## Phosphorus-doped crystals that contain nitrogen: gap between filled and empty levels and substitution energy

Calculations with r2SCAN, performed in VASP 6.6.1, provide the gap between filled and empty levels and substitution energy of the 10 phosphorus-doped crystals that contain nitrogen gathered in the following table.

| crystal | crystal structure | defect | gap between filled and empty levels (eV) | substitution energy (eV) |
|---|---|---|---|---|
| KCSN | Pbcm | P-doped, cell of 32 atoms | 3.07 | 1.796 |
| AlGa5N6 | R3 | P-doped, cell of 48 atoms | 2.39 | 2.460 |
| ScAlGa4N6 | Cm | P-doped, cell of 36 atoms | 2.24 | 3.818 |
| GaN | zinc blende | P-doped, cell of 54 atoms | 1.72 | 2.458 |
| CdSiN2 | Pna2_1 | P-doped, cell of 32 atoms | 1.45 | 2.288 |
| Ga4InN5 | I-4 | P-doped, cell of 30 atoms | 1.23 | 1.534 |
| AlGa3In2N6 | P3m1 | P-doped, cell of 48 atoms | 0.79 | 1.875 |
| InAlN2 | Cm | P-doped, cell of 32 atoms | 0.53 | 2.277 |
| GaInN2 | Cm | P-doped, cell of 36 atoms | 0.49 | 1.510 |
| Zn3N2 | Ia-3 | P-doped, cell of 40 atoms | 0.18 | 0.095 |

The substitution energy ranges from 0.095 eV for P-doped Zn3N2 to 3.818 eV for P-doped ScAlGa4N6. A larger gap between filled and empty levels generally goes along with a higher substitution energy in this set. An example of an exception is provided by P-doped KCSN and P-doped GaN. The gap between filled and empty levels is larger for P-doped KCSN (3.07 eV) than for P-doped GaN (1.72 eV), but the substitution energy is lower for P-doped KCSN, at 1.796 eV against 2.458 eV. These energies describe neutral defects and are referred to the pure elements as the source and sink of atoms.